**Calculated formation energy, maximum zone-centre phonon frequency without LO shift, minimum optical phonon frequency and volume per atom of crystals that contain tungsten**

Values: formation energy, maximum zone-centre phonon frequency without LO shift, minimum optical phonon frequency and volume per atom of 6 crystals that contain tungsten, obtained from SevenNet-l3i5 calculations run in SevenNet.

| crystal | structure | formation energy (eV/atom) | max. phonon at Γ, no LO shift (cm⁻¹) | min. optical phonon at Γ (cm⁻¹) | volume per atom (Å³) |
|---|---|---|---|---|---|
| Co2WSi | Heusler | -0.1673 | 175.27 | -48.7 | 12.187 |
| NiPdW2 | Pmmm | 0.0655 | 225.70 | 43.1 | 14.618 |
| Co12W | Im-3 | 0.0713 | 311.75 | 85.6 | 11.495 |
| ZrVWC2 | R3m | -0.4024 | 516.03 | 105.9 | 12.486 |
| TaWC2 | P-3m1 | 0.0214 | 516.20 | 64.6 | 11.377 |
| Mg3Zn3W2N8 | Pm | -0.6039 | 834.66 | 95.1 | 12.990 |

The minimum optical phonon frequency is highest for ZrVWC2, at 105.9 cm⁻¹, and lowest for Co2WSi, at -48.7 cm⁻¹. In most pairs of crystals, the one with the higher minimum optical phonon frequency also has the higher maximum zone-centre phonon frequency without LO shift. Compare Co12W and TaWC2: the minimum optical phonon frequency is 85.6 cm⁻¹ against 64.6 cm⁻¹, so higher for Co12W, but the maximum zone-centre phonon frequency without LO shift of Co12W, 311.75 cm⁻¹, is lower than the 516.20 cm⁻¹ of TaWC2. Any negative phonon frequency in the table is an imaginary one, and its presence means that this form of the structure is not stable.